The table lists mean nearest-neighbour distance and minimum direct gap for 6 elemental crystals. We compute every value with PBE, running GPAW.

```json
[
  {"crystal": "Te", "structure": "P3_221", "mean nearest-neighbour distance (Å)": 2.8840, "minimum direct gap (eV)": 0.19},
  {"crystal": "Si", "structure": "I-43m", "mean nearest-neighbour distance (Å)": 2.3602, "minimum direct gap (eV)": 1.45},
  {"crystal": "S", "structure": "P3_221", "mean nearest-neighbour distance (Å)": 2.0806, "minimum direct gap (eV)": 2.47},
  {"crystal": "C", "structure": "Ia-3", "mean nearest-neighbour distance (Å)": 1.4558, "minimum direct gap (eV)": 2.47},
  {"crystal": "C", "structure": "R-3", "mean nearest-neighbour distance (Å)": 1.4951, "minimum direct gap (eV)": 4.71},
  {"crystal": "C", "structure": "P4_32_12", "mean nearest-neighbour distance (Å)": 1.5709, "minimum direct gap (eV)": 5.48}
]
```

The table shows a clear tendency. Crystals whose mean nearest-neighbour distance is larger mostly have a minimum direct gap that is smaller. One exception shows up with C (P4_32_12) and C (Ia-3): C (P4_32_12) has the larger mean nearest-neighbour distance (1.5709 Å against 1.4558 Å), and still its minimum direct gap is larger, 5.48 eV against 2.47 eV. The mean nearest-neighbour distance runs from 1.4558 Å for C (Ia-3) up to 2.8840 Å for Te.